# Computed net spin moment per atom, density of states near the Fermi level and mean nearest-neighbour distance of films with (10-10) faces

The table below lists the net spin moment per atom, density of states near the Fermi level and mean nearest-neighbour distance of 14 films with (10-10) faces, all calculated with PBE in Quantum ESPRESSO 7.5.

| crystal | crystal structure | film | net moment per atom (μB) | DOS within 0.2 eV of the Fermi level (states/eV per atom) | mean nearest-neighbour distance (Å) |
|---|---|---|---|---|---|
| NbMnP2(10-10) | P-3m1 | 8.6 Å | 0.7 | 0.671 | 2.3868 |
| CoRu3(10-10) | – | 9 Å, Co at the surface | 0.5 | 1.269 | 2.5800 |
| Nb3Mn3As4P2(10-10) | – | 9 Å, P at the surface | 0.9 | 0.710 | 2.4819 |
| MnZnTe2(10-10) | P-3m1 | 7.1 Å | 1.2 | 0.395 | 2.7763 |
| NiRu3(10-10) | – | 9 Å, Ni at the surface | 0.0 | 1.594 | 2.5786 |
| CoCu(10-10) | P-3m1 | 4.4 Å | 0.9 | 0.904 | 2.4517 |
| FeNi(10-10) | R-3m | 5.1 Å | 1.8 | 1.109 | 2.4501 |
| Co(10-10) | hcp | 6.5 Å | 1.7 | 0.994 | 2.4348 |
| TiFeS2(10-10) | P-3m1 | 8.7 Å | 0.6 | 0.833 | 2.3458 |
| AlCo(10-10) | R-3m | 3.9 Å | 0.5 | 1.055 | 2.3707 |
| NbMnAs2(10-10) | – | 9 Å, As at the surface | 0.9 | 0.734 | 2.5105 |
| CrSb(10-10) | NiAs type | 10.4 Å | 1.5 | 0.448 | 2.7290 |
| CoRh(10-10) | R-3m | 3.8 Å | 1.4 | 1.579 | 2.4665 |
| Nb3Mn3Sn2As4(10-10) | – | 9 Å, Sn at the surface | 0.8 | 0.827 | 2.5415 |

Between the net spin moment per atom and the density of states near the Fermi level there is no clear relation in this table. The largest net spin moment per atom in the table belongs to FeNi(10-10), at 1.8 μB, and the smallest to NiRu3(10-10), at 0.0 μB.